### Band gap and lattice parameter c of crystals of space group C2/m that contain chlorine

Below are the band gap and lattice parameter c of 12 crystals of space group C2/m that contain chlorine, all calculated in SIESTA at the optB88-vdW level.

| crystal | band gap (eV) | c (Å) |
|---|---|---|
| Mg2ZnCl6 | 4.715 | 6.10 |
| K2BrCl | 4.625 | 7.87 |
| ZnCd2Cl6 | 3.601 | 6.08 |
| LiBiCl4 | 2.679 | 6.64 |
| MnCl2 | 1.853 | 5.78 |
| AgBiCl4 | 1.325 | 6.92 |
| NbS2Cl2 | 1.208 | 6.67 |
| ZrSnN2Cl2 | 1.064 | 6.45 |
| NbCl4 | 0.963 | 8.19 |
| InCuCl4 | 0.420 | 6.47 |
| CuBiCl4 | 0.392 | 6.71 |
| ZnCu2Cl6 | 0.000 | 5.95 |

- At the extremes of lattice parameter c stand NbCl4 with 8.19 Å and MnCl2 with 5.78 Å.
- Sorting by band gap gives no clear order in lattice parameter c.
- The 3 crystals that contain zinc have a mean lattice parameter c of 6.04 Å, the others one of 6.86 Å.
- Similar in band gap, at 4.715 eV and 4.625 eV, Mg2ZnCl6 and K2BrCl differ clearly in lattice parameter c, at 6.10 Å and 7.87 Å.